For 15 crystals of two elements we computed the mean nearest-neighbour distance and net spin moment per atom at the PBEsol level in VASP. The results are given in the following table. The mean atomic mass is not a calculated result. It follows directly from the formula.

```
crystal,structure,mean atomic mass (u),mean nearest-neighbour distance (Å),net moment per atom (μB)
NiO,R-3m,37.3,2.0601,0.00
Co2As,Pnma,64.3,2.2955,0.10
Fe3S4,Fd-3m,42.3,2.1370,0.26
Mn3C4,Immm,30.4,1.7310,0.41
NiPt2,I4/mmm,149.6,2.5878,0.45
Ni2Pt,CdI2 type,104.2,2.4864,0.52
NbFe,Cmmm,74.4,2.5893,0.76
Mn3Al,P6_3/mmc,47.9,2.4472,0.78
Co4Ag,C2,68.7,2.3944,1.29
Co6Ag,P-3m1,65.9,2.4233,1.36
Co4Rh,I4/m,67.7,2.4539,1.49
FeCo7,P4/mmm,58.5,2.4453,1.73
Fe3Ni,Cmmm,56.6,2.4091,1.88
TbH2,fluorite,53.6,2.2431,1.97
FeCo,Cmme,57.4,2.4056,2.10
```

As a rule of thumb for this table, the higher the mean atomic mass, the larger the mean nearest-neighbour distance, although the trend is not strict. One exception is Co2As compared with Mn3Al: Co2As has the higher mean atomic mass of the two (64.3 u against 47.9 u), yet its mean nearest-neighbour distance is smaller (2.2955 Å against 2.4472 Å). The largest mean nearest-neighbour distance in the table belongs to NbFe (2.5893 Å), and the smallest to Mn3C4 (1.7310 Å).